### Crystals of space group P6/mmm: calculated Drude plasma energy and volume per atom

The Drude plasma energy and volume per atom of 11 crystals of space group P6/mmm were calculated with r2SCAN, using VASP, and are collected in the table.

```
crystal  Drude plasma energy (eV)  volume per atom (Å³)
MgB2                         7.16                   9.5
NbB2                         8.62                   9.3
SrGa2                        3.89                  25.6
AlB2                         9.14                   8.4
MoB2                         8.37                   8.7
Al2Mo                        5.03                  15.0
YB2                          5.21                  12.1
ZrC2                         8.18                   9.8
TaP2                         9.34                  14.6
ZrP2                         8.13                  16.4
YGa2                         4.78                  20.8
```

TaP2 has the highest Drude plasma energy in the table (9.34 eV), and SrGa2 the lowest Drude plasma energy (3.89 eV). A higher Drude plasma energy generally goes with a smaller volume per atom in this set. The tendency does not hold for TaP2 relative to MgB2: with 9.34 eV against 7.16 eV, TaP2 has the higher Drude plasma energy, but its volume per atom of 14.6 Å³ is larger than that of MgB2, 9.5 Å³. Likewise, ZrP2 has a higher Drude plasma energy than YB2 (8.13 eV and 5.21 eV, respectively), while the volume per atom of ZrP2 (16.4 Å³) is larger than that of YB2 (12.1 Å³).